**Volume per atom and band gap of crystals of four elements from calculation**

I ran r2SCAN+D3(BJ) calculations in the unnamed plane-wave code for 14 crystals of four elements, and the table gives the volume per atom and band gap that came out of them. The mean atomic mass is not a result of the calculations. It follows from the formula.

| crystal | structure | volume per atom (Å³) | band gap (eV) | mean atomic mass (u) |
|---|---|---|---|---|
| LiIn2AgS4 | I-4 | 23.29 | 1.780 | 59 |
| Sb4Te3Se2S | Cm | 29.45 | 0.266 | 106 |
| Bi3SbTe3Se3 | Cm | 31.52 | 0.412 | 137 |
| Ga5AsP3N | Imm2 | 18.39 | 0.901 | 53 |
| Zn4Hg2Te3Se3 | P3m1 | 27.28 | 0.000 | 107 |
| ZrTiSe2S4 | Pm | 20.62 | 0.610 | 53 |
| H4SeCN2 | P2_12_12 | 11.69 | 3.067 | 15 |
| HfNbCN | P2_1/m | 11.42 | 0.000 | 74 |
| BeHg4Te4Se | R3m | 31.10 | 0.000 | 140 |
| Mg2ZnCdSe4 | Pm | 25.57 | 2.203 | 68 |
| In2CdSnO6 | P-6m2 | 13.62 | 0.000 | 56 |
| SiGeSnN4 | P2_1/m | 12.87 | 2.314 | 39 |
| InBiTe2S | R3m | 29.69 | 0.000 | 122 |
| GeSnSeS3 | P1 | 26.31 | 2.269 | 61 |

The volume per atom ranges from 11.42 Å³ for HfNbCN to 31.52 Å³ for Bi3SbTe3Se3. Crystals with a larger volume per atom mostly have a higher mean atomic mass as well. Compare ZrTiSe2S4 with HfNbCN. Although ZrTiSe2S4 has the larger volume per atom, 20.62 Å³ against 11.42 Å³, its mean atomic mass of 53 u is lower than that of HfNbCN, 74 u. The 4 crystals that contain nitrogen have a mean volume per atom of 13.59 Å³, the others one of 25.84 Å³.